I computed mean nearest-neighbour distance, effective electron mass and effective hole mass for 10 crystals of four elements with PBE, using GPAW 26.7.0. The results are in the table.

```
crystal             mean nearest-neighbour distance (Å)  electron mass (mₑ)  hole mass (mₑ)
MgMnSeS (Pmm2)                                    2.476               1.585             0.5
Na2MoSnO6 (R-3)                                   2.028               0.724             3.0
ScAl2InN4 (Aem2)                                  1.967               0.288             1.2
CuPbOF (P4/nmm)                                   2.342               0.458             2.9
K2CuBiBr6 (Fm-3m)                                 2.924               0.280             0.4
KLiCu2Te2 (P-3m1)                                 2.818               0.158             0.2
LiTl2Bi3Se6 (C2/m)                                2.977               0.169             0.3
BaSrTi2O6 (Cm)                                    2.054               1.150             1.5
CsGeI2Cl (Pmmm)                                   3.084               0.783             0.4
SiGeSn2O8 (P-1)                                   1.878               0.224             1.5
```

Where the mean nearest-neighbour distance is larger, the effective hole mass is mostly smaller. CuPbOF and ScAl2InN4 go against this. CuPbOF has the larger mean nearest-neighbour distance (2.342 Å against 1.967 Å), yet its effective hole mass is larger: 2.9 mₑ against 1.2 mₑ. I also find CsGeI2Cl and KLiCu2Te2 out of line. With 3.084 Å for CsGeI2Cl and 2.818 Å for KLiCu2Te2, CsGeI2Cl has the larger mean nearest-neighbour distance. Its effective hole mass, 0.4 mₑ, is still larger than that of KLiCu2Te2, 0.2 mₑ. Compare Na2MoSnO6 and BaSrTi2O6: mean nearest-neighbour distance 2.028 Å and 2.054 Å, nearly equal. Effective hole mass 3.0 mₑ and 1.5 mₑ, clearly apart. Of all entries, CsGeI2Cl has the largest mean nearest-neighbour distance (3.084 Å) and SiGeSn2O8 the smallest (1.878 Å).